### Silver vacancies: maximum shift of a host atom, outward shift of the neighbours and defect formation energy

Below are maximum shift of a host atom, outward shift of the neighbours and defect formation energy of 9 silver vacancies, calculated with PET-OMat-S using UPET.

| crystal | crystal structure | defect | max. shift of a host atom (Å) | mean outward shift of neighbours (Å) | defect formation energy (eV) |
|---|---|---|---|---|---|
| CuAgBr2 | P-4m2 | Ag vacancy, cell of 31 atoms | 0.145 | -0.098 | -0.4 |
| Mg2CuAgSb2 | R3m | Ag vacancy, cell of 23 atoms | 0.360 | -0.198 | 0.1 |
| AgCl | rock salt | Ag vacancy, cell of 31 atoms | 0.102 | 0.102 | 0.1 |
| AgI | I-4m2 | Ag vacancy, +3% biaxial strain in the (001) plane, cell of 31 atoms | 0.088 | -0.022 | 0.3 |
| Al2CuAgO4 | P-6m2 | Ag vacancy, cell of 31 atoms | 0.052 | 0.027 | 0.4 |
| AlGaAg2Se4 | I-4 | Ag vacancy (site 2 of 2), cell of 31 atoms | 0.178 | -0.155 | 0.4 |
| InAg9AuSn | P4mm | Ag vacancy (next to 8 Ag and 4 Au), cell of 23 atoms | 0.063 | -0.039 | 0.6 |
| Li2AgSn | Heusler | Ag vacancy, cell of 31 atoms | 0.076 | -0.074 | 0.6 |
| YAg | CsCl type | Ag vacancy, cell of 31 atoms | 0.026 | -0.026 | 0.8 |

The maximum shift of a host atom and the defect formation energy tend to move in opposite directions: larger maximum shift of a host atom, lower defect formation energy. One exception is the Ag vacancy in AlGaAg2Se4. Its maximum shift of a host atom is larger than that of the Ag vacancy in AgCl (0.178 Å vs 0.102 Å), but its defect formation energy is higher (0.4 eV vs 0.1 eV). The Ag vacancy in Mg2CuAgSb2 has the largest maximum shift of a host atom (0.360 Å), the Ag vacancy in YAg the smallest (0.026 Å). Split the table: the 3 crystals that contain copper average 0.186 Å in maximum shift of a host atom, the others 0.089 Å. Energies refer to neutral defects, and the pure elements serve as the reservoir for exchanged atoms.